### Notes on crystals of space group Pmc2_1: transverse speed of sound and maximum zone-centre phonon frequency without LO shift

This table gives the transverse speed of sound and maximum zone-centre phonon frequency without LO shift of 10 crystals of space group Pmc2_1. The values are results of calculations with PET-OMat-S in UPET.

| crystal | transverse speed of sound (km/s) | max. phonon at Γ, no LO shift (cm⁻¹) |
|---|---|---|
| PdIrGe2 | 2.33 | 246 |
| VCo4Ge | 2.97 | 284 |
| Pd2SiGe | 2.35 | 326 |
| Hf2SiGe | 2.66 | 337 |
| TaPt2Si3 | 2.59 | 390 |
| NbPt2Si3 | 2.77 | 391 |
| VPt2Si3 | 2.82 | 401 |
| CoPdSi2 | 3.39 | 405 |
| ScVSi2 | 4.48 | 449 |
| AlGaPN | 4.25 | 543 |

Among these crystals, the transverse speed of sound of ScVSi2 is highest, namely 4.48 km/s. That of PdIrGe2 is lowest, namely 2.33 km/s. The transverse speed of sound and the maximum zone-centre phonon frequency without LO shift tend to rise together. Where the transverse speed of sound is higher, the maximum zone-centre phonon frequency without LO shift is mostly higher too. VCo4Ge is an exception. Its transverse speed of sound is higher than that of TaPt2Si3 (2.97 km/s against 2.59 km/s). Yet its maximum zone-centre phonon frequency without LO shift, 284 cm⁻¹, is lower than that of TaPt2Si3, 390 cm⁻¹. Going down the group in the series VPt2Si3 2.82 km/s, NbPt2Si3 2.77 km/s, TaPt2Si3 2.59 km/s, the transverse speed of sound falls steadily. Of the crystals listed, 4 contain germanium. Their mean transverse speed of sound is 2.58 km/s. The mean for the remainder is 3.38 km/s.